### Mean nearest-neighbour distance and net spin moment per atom of crystals that contain palladium

Calculated mean nearest-neighbour distance and net spin moment per atom for 11 crystals that contain palladium. Method: PBEsol. Code: unnamed code.

| crystal | structure | mean nearest-neighbour distance (Å) | net moment per atom (μB) |
|---|---|---|---|
| FeCo2Pd | Pmmm | 2.45 | 1.580 |
| Co4Pd | C2/m | 2.43 | 1.407 |
| Co3Pd | P-6m2 | 2.46 | 1.346 |
| Co10NiPd5 | Pm | 2.45 | 1.270 |
| MnFe2Ni6Pd3 | Pmm2 | 2.54 | 1.206 |
| MnPd2As | Heusler | 2.68 | 1.051 |
| KEuZn5Pd5 | Cmm2 | 2.65 | 0.575 |
| In2Co3Pd3Sb2 | Pmm2 | 2.55 | 0.236 |
| CoAu2Pd3Sn2 | Pmm2 | 2.78 | 0.183 |
| Pd2IrRuGe2 | P4/nmm | 2.43 | 0.104 |
| Co2Pd4Si3 | Amm2 | 2.34 | 0.082 |

Net spin moment per atom and mean nearest-neighbour distance do not follow each other here in any clear way. For mean nearest-neighbour distance, CoAu2Pd3Sn2 is at the top with 2.78 Å and Co2Pd4Si3 at the bottom with 2.34 Å.